This table covers 11 films with (100) faces that contain oxygen. For each, it gives the band gap and electron affinity, calculated with PBE in Quantum ESPRESSO. Structural relaxation was done separately, with PBEsol.

```
crystal,crystal structure,film,band gap (eV),electron affinity (eV)
Ga3InO6(100),–,"12 Å, In at the surface",2.2,4.476
ZrO2(100),Pca2_1,10.5 Å,3.6,3.722
Bi2Se2O(100),P4/nmm,8.1 Å,0.8,4.402
NbCoO4(100),C2/m,11.5 Å,0.2,6.667
ZrGeO4(100),I-4m2,5.7 Å,2.7,3.643
HfO2(100),P4_2/nmc,3.6 Å,3.9,2.114
TaAlO4(100),C2/m,11.6 Å,4.0,3.604
ZrHfO4(100),Pmmn,7.1 Å,3.6,2.211
GeO2(100),P4_12_12,9.9 Å,3.1,5.209
Ta2O5(100),Pmmn,9.6 Å,2.4,3.692
SiO2(100),P4_32_12,5.0 Å,5.8,2.760
```

Electron affinity and band gap mostly run in opposite directions. A larger electron affinity usually comes with a smaller band gap. An exception is ZrO2(100). Its electron affinity of 3.722 eV is larger than the 3.643 eV of ZrGeO4(100). Its band gap of 3.6 eV is larger than the 2.7 eV of ZrGeO4(100). Another exception involves TaAlO4(100) and ZrHfO4(100). TaAlO4(100) has the larger electron affinity, with 3.604 eV compared with 2.211 eV for ZrHfO4(100). Even so, its band gap of 4.0 eV is larger than the 3.6 eV of ZrHfO4(100). NbCoO4(100) has the largest electron affinity, 6.667 eV. HfO2(100) has the smallest electron affinity, 2.114 eV.